A survey of defect formation energy, maximum shift of a host atom and outward shift of the neighbours in point defects in crystals that contain titanium

Using UPET with PET-MAD-S 1.6, the defect formation energy, maximum shift of a host atom and outward shift of the neighbours were calculated for 16 point defects in crystals that contain titanium, and the results are gathered in the table.

| crystal | crystal structure | defect | defect formation energy (eV) | max. shift of a host atom (Å) | mean outward shift of neighbours (Å) |
|---|---|---|---|---|---|
| Ti3MoSi4 | Pmmm | Ti vacancy (site 3 of 3), −1.5% biaxial strain in the (010) plane, cell of 31 atoms | 1.719 | 0.2 | −0.1 |
| Hf2Ti5IrSi8 | Pm | Ti vacancy (site 3 of 5), cell of 31 atoms | 2.979 | 0.2 | −0.1 |
| TiAlPt2 | P4/mmm | Ti vacancy, −1% biaxial strain in the (001) plane, cell of 47 atoms | 1.993 | 0.2 | 0.0 |
| ZrTi3Si4 | Pm | Si vacancy (site 2 of 4), cell of 31 atoms | 2.269 | 0.2 | 0.0 |
| HfTiSi4 | F222 | Si vacancy (14-fold site), cell of 35 atoms | 1.767 | 0.1 | 0.0 |
| TiNbAl6 | Cmmm | Nb-on-Ti antisite, cell of 48 atoms | −0.163 | 0.0 | 0.0 |
| TiWN2 | P-3m1 | W vacancy, cell of 35 atoms | −0.092 | 0.2 | 0.0 |
| Ti8CN3 | P-4m2 | N vacancy (site 2 of 2), cell of 23 atoms | 4.985 | 0.1 | 0.0 |
| HfTi2CN2 | I4/mmm | Hf-on-Ti antisite, cell of 30 atoms | −0.128 | 0.1 | 0.0 |
| ZrTiN2 | R-3m | Zr-on-Ti antisite, cell of 28 atoms | 0.098 | 0.1 | 0.1 |
| Ti3Ir | Pm-3n | Ir vacancy, cell of 31 atoms | 2.645 | 0.1 | 0.1 |
| Ti3TaSi4 | Pmmm | Si-on-Ti antisite (site 2 of 3), cell of 32 atoms | 1.906 | 0.3 | 0.1 |
| Zr2Ti3N5 | R-3m | Zr-on-Ti antisite (site 1 of 2), cell of 40 atoms | 0.212 | 0.1 | 0.1 |
| ZrHfTi2N4 | R-3m | Hf vacancy, cell of 31 atoms | 2.635 | 0.1 | 0.1 |
| Ti2CN | R-3m | N vacancy, cell of 27 atoms | 2.938 | 0.1 | 0.1 |
| LaTiGe2 | Cmcm | La-on-Ti antisite, cell of 32 atoms | 1.430 | 0.3 | 0.2 |

The defect formation energy spans from −0.163 eV for the Nb-on-Ti antisite in TiNbAl6 up to 4.985 eV for the N vacancy in Ti8CN3. For these crystals, the defect formation energy and the maximum shift of a host atom appear to vary independently of each other. Defect energies are given for neutral defects, with atoms exchanged with the pure elements.